Below are the Young's modulus and formation energy of 16 crystals of space group Amm2 that contain boron. All values come from calculations with PET-OMat-S in UPET 0.3.1.

| crystal | Young's modulus (GPa) | formation energy (eV/atom) |
|---|---|---|
| Ti3Ga2Cu3B | 82 | −0.1625 |
| FeCoB2 | 370 | −0.3617 |
| Co4Ni3PtB4 | 239 | −0.2110 |
| TiCrMo2B4 | 456 | −0.6334 |
| GaB3P4 | 225 | −0.2017 |
| TaMnB2 | 427 | −0.5810 |
| B8SbAsP6 | 298 | −0.2212 |
| Th2FeReB8 | 399 | −0.5318 |
| FePdB2 | 236 | −0.0819 |
| Fe5CoB6 | 370 | −0.3689 |
| Mn3FeCo4B4 | 315 | −0.3100 |
| FeCuBC | 161 | 0.3616 |
| Fe4NiPdPt2B4 | 156 | −0.1231 |
| NbMnB2 | 402 | −0.5438 |
| B4PN3 | 526 | −0.5844 |
| MnCoB2 | 332 | −0.3952 |

As a tendency, a higher Young's modulus goes with a lower formation energy. A few crystals may depart from it. The trend does not hold for FePdB2 and Ti3Ga2Cu3B. Although FePdB2 has the higher Young's modulus, 236 GPa compared with 82 GPa, its formation energy of −0.0819 eV/atom is higher than that of Ti3Ga2Cu3B, −0.1625 eV/atom. Of the crystals in the table, B4PN3 has the highest Young's modulus (526 GPa) and Ti3Ga2Cu3B has the lowest Young's modulus (82 GPa).